For 7 crystals that contain silver I computed the formation energy and net spin moment per atom using PBEsol as implemented in VASP. The values are collected below. I did not calculate the mean atomic mass. It comes from the chemical formula alone. Some of these crystals exist only on paper, and calculations like these do not show which of them can be made.

```
crystal                formation energy (eV/atom)  mean atomic mass (u)  net moment per atom (μB)
MnAg2F4 (I4/mmm)                            -1.42                 49.52                      0.00
Cr3Ag2TeSe6 (P-62m)                         -0.28                 81.10                      0.15
Co2CuAg2Ir7 (Pm)                             0.18                145.22                      0.34
AlCoAg (half-Heusler)                        0.51                 64.59                      0.38
MnIn2AgS4 (I-42m)                           -0.40                 65.09                      0.52
Ag2Ru (antifluorite)                         1.16                105.60                      0.62
Co2Ag (P4/mmm)                               1.21                 75.25                      1.22
```

Co2Ag has the largest net spin moment per atom in the table, 1.22 μB, and MnAg2F4 the smallest, 0.00 μB. Where the net spin moment per atom is larger, the formation energy tends to be higher too, with some exceptions. MnIn2AgS4 does not fit this: its net spin moment per atom is larger than that of Co2CuAg2Ir7 (0.52 μB against 0.34 μB), yet its formation energy is lower (-0.40 eV/atom against 0.18 eV/atom).